The following 8 crystals of space group Amm2 are shown with lattice parameter c, minimum direct gap and volume per atom. The calculations used PBE+D3 and were run in CP2K. The mean atomic mass comes from the chemical formula, not from the calculations.

```
crystal        c (Å)  minimum direct gap (eV)  volume per atom (Å³)  mean atomic mass (u)
Cd7HgTe2Se6  12.4528                      0.2                  30.5                 107.3
Al4Sb3As     12.1452                      0.5                  28.1                  68.5
Ga3InN4       9.3708                      0.7                  12.8                  47.5
Zn4Te2SeS    11.6217                      0.9                  24.9                  78.5
Ga3InP4      11.2205                      0.9                  22.0                  56.0
Ga4AsP3      11.0793                      1.1                  21.3                  55.8
ZnSn3O4       9.5442                      2.0                  18.1                  60.7
AlB5N6       13.7445                      3.1                  10.1                  13.8
```

- At 3.1 eV, the minimum direct gap of AlB5N6 is the largest here. The minimum direct gap of Cd7HgTe2Se6, 0.2 eV, is the smallest.
- Where the volume per atom is larger, the minimum direct gap is mostly smaller.
- This does not hold for Ga4AsP3 and Ga3InN4. Ga4AsP3 has the larger volume per atom of the two, 21.3 Å³ against 12.8 Å³. Its minimum direct gap of 1.1 eV is larger than the 0.7 eV of Ga3InN4.